### Crystals that contain nitrogen: calculated Debye temperature and maximum zone-centre phonon frequency without LO shift

For 8 crystals that contain nitrogen I calculated the Debye temperature and maximum zone-centre phonon frequency without LO shift with PET-OMAD-S in UPET. The results are in the table that follows.

| crystal | elastic Debye temperature (K) | max. phonon at Γ, no LO shift (cm⁻¹) |
|---|---|---|
| Si4GeCN8 (R3m) | 917 | 993 |
| Hf3TiNb2N6 (C2/m) | 549 | 608 |
| HfN (rock salt) | 495 | 518 |
| Y6GaInN8 (C2/m) | 480 | 582 |
| YSc3InN5 (Imm2) | 674 | 614 |
| YSc3Al3N7 (R3m) | 854 | 703 |
| ZrNb2CN2 (P3m1) | 607 | 621 |
| Nb3Ru2N5 (R-3m) | 562 | 610 |

The data show a positive link between maximum zone-centre phonon frequency without LO shift and Debye temperature, although some crystals may not follow it. An example against the trend: Y6GaInN8 has a higher maximum zone-centre phonon frequency without LO shift than HfN, 582 cm⁻¹ compared with 518 cm⁻¹, and still a lower Debye temperature, 480 K compared with 495 K. I find the highest Debye temperature for Si4GeCN8, 917 K, and the lowest Debye temperature for Y6GaInN8, 480 K.